Computed with PBE (ABINIT 10.8.3): volume per atom and density for 8 crystals of space group P3m1 that contain bismuth. The mean atomic mass column is taken from the formula, not calculated.

```json
[
  {"crystal": "ZnHgBiI", "mean atomic mass (u)": 150.5, "volume per atom (Å³)": 37.600, "density (g/cm³)": 6.6},
  {"crystal": "YbMg2BiSb", "mean atomic mass (u)": 110.5, "volume per atom (Å³)": 29.264, "density (g/cm³)": 6.3},
  {"crystal": "ZnHgBiBr", "mean atomic mass (u)": 138.7, "volume per atom (Å³)": 35.452, "density (g/cm³)": 6.5},
  {"crystal": "AlInBi2", "mean atomic mass (u)": 139.9, "volume per atom (Å³)": 36.676, "density (g/cm³)": 6.3},
  {"crystal": "HgSiBiN", "mean atomic mass (u)": 112.9, "volume per atom (Å³)": 23.714, "density (g/cm³)": 7.9},
  {"crystal": "SnPbBi2", "mean atomic mass (u)": 186.0, "volume per atom (Å³)": 38.695, "density (g/cm³)": 8.0},
  {"crystal": "ZnHgBiCl", "mean atomic mass (u)": 127.6, "volume per atom (Å³)": 34.050, "density (g/cm³)": 6.2},
  {"crystal": "Ga2BiN3", "mean atomic mass (u)": 65.1, "volume per atom (Å³)": 14.448, "density (g/cm³)": 7.5}
]
```

The volume per atom ranges from 14.448 Å³ for Ga2BiN3 to 38.695 Å³ for SnPbBi2. The volume per atom and the mean atomic mass tend to move together: larger volume per atom, higher mean atomic mass. An exception: YbMg2BiSb has a larger volume per atom than HgSiBiN (29.264 Å³, 23.714 Å³), and still its mean atomic mass is lower (110.5 u, 112.9 u).